## Crystals that contain rubidium: computed Poisson's ratio, transverse speed of sound and shear modulus

I calculated the Poisson's ratio, transverse speed of sound and shear modulus of 13 crystals that contain rubidium with PBEsol in VASP 6.6.1. The results are in the table.

```
crystal           structure  Poisson's ratio  transverse speed of sound (km/s)  shear modulus (GPa)
RbNbO3     cubic perovskite           0.2308                             4.628                123.4
RbAsO3     cubic perovskite           0.1342                             4.409                115.3
RbNaLi2O2            Pmn2_1           0.2454                             2.419                 15.9
RbAg2PS4              I-42m           0.3594                             1.822                 14.2
Rb2GeF6               P-3m1           0.2956                             1.736                 12.7
RbCdBr3    cubic perovskite           0.3147                             1.672                 12.5
RbNa3Br4              Pm-3m           0.2786                             1.746                  9.8
RbNaS3               Cmc2_1           0.2738                             1.948                  9.6
Rb2BrCl              P4/mmm           0.2849                             1.551                  7.6
Rb3NaBr4              Pm-3m           0.2868                             1.505                  7.5
Rb2PtH4              I4/mmm           0.3039                             1.278                  7.1
RbBr              rock salt           0.2869                             1.426                  7.0
Rb2PbCl6              Fm-3m           0.2861                             1.324                  6.5
```

On the whole, the transverse speed of sound is higher where the shear modulus is higher. Rb2GeF6 and RbNaS3 go against this. The shear modulus of Rb2GeF6 is higher (12.7 GPa against 9.6 GPa), but its transverse speed of sound is lower (1.736 km/s against 1.948 km/s).